The following table contains calculated transverse speed of sound and elastic constant C44 for 15 crystals that contain nickel. All calculations used LDA and were run in GPAW.

```
crystal                transverse speed of sound (km/s)  C44 (GPa)
LaNi2 (cubic Laves)                                1.99         42
NiW3 (Cu3Au type)                                  2.27        167
InNi (CsCl type)                                   2.18         76
AlNi (CsCl type)                                   3.64        134
TiAlNi2 (Heusler)                                  3.33        108
NiGe (CsCl type)                                   1.37         16
Ga2NiRu (P4/mmm)                                   2.95         94
HfNiGe (half-Heusler)                              2.96         98
Al2NiCu (P4/mmm)                                   3.44        123
Al2NiCu (Heusler)                                  3.38        122
HfNiSi (half-Heusler)                              3.21         98
FeNi3 (Cu3Au type)                                 3.53        159
TiGaNi2 (Heusler)                                  2.71        106
HfAlNi2 (Heusler)                                  2.22         51
ScNiSb (half-Heusler)                              3.33         75
```

The transverse speed of sound and the elastic constant C44 are positively correlated in this set, in that a higher transverse speed of sound usually goes together with a higher elastic constant C44. The trend does not hold for ScNiSb and NiW3. The transverse speed of sound is higher for ScNiSb (3.33 km/s) than for NiW3 (2.27 km/s), but the elastic constant C44 of ScNiSb, 75 GPa, is lower than the 167 GPa of NiW3. AlNi shows the highest transverse speed of sound of all entries, 3.64 km/s. At the other end of the range lies NiGe, with 1.37 km/s.